Maximum atomic spin moment and maximum gap near the Fermi level, calculated for point defects in crystals that contain oxygen

The table gives maximum atomic spin moment and maximum gap near the Fermi level for 13 point defects in crystals that contain oxygen, calculated with r2SCAN in VASP 6.6.1.

| crystal | crystal structure | defect | max. spin moment of an atom (μB) | max. gap near the Fermi level (eV) |
|---|---|---|---|---|
| BaO2 | I4/mmm | far pair of B dopants, cell of 24 atoms | 0.14 | 2.2 |
| Tl2O | – | O vacancy, sheet, cell of 35 atoms | 0.00 | 0.5 |
| YAlO3 | Pnma | Ge-doped, cell of 40 atoms | 0.38 | 4.0 |
| ZnCr2O4 | I4_1/amd | P-doped, cell of 28 atoms | 2.88 | 0.9 |
| Zr2HfTiO8 | I-42m | F-doped, cell of 24 atoms | 0.85 | 3.4 |
| BiVO4 | I4_1/a | V vacancy, cell of 23 atoms | 0.17 | 0.5 |
| WO3 | P4/nmm | Si-doped, cell of 32 atoms | 1.00 | 1.2 |
| LaYO3 | P-3m1 | Sr-doped, cell of 30 atoms | 0.15 | 4.1 |
| BaSnO3 | cubic perovskite | 25% Au | 0.47 | 0.7 |
| Nb2Cu3O8 | P-1 | W-doped, cell of 26 atoms | 0.64 | 1.0 |
| In2O3 | R-3c | 6.25% Li | 0.18 | 1.9 |
| Zn3TeO6 | R3 | 16.7% Fe | 3.87 | 1.0 |
| MgV2O6 | Amm2 | P-doped, cell of 36 atoms | 0.38 | 0.8 |

Across these crystals, maximum atomic spin moment and maximum gap near the Fermi level appear unrelated.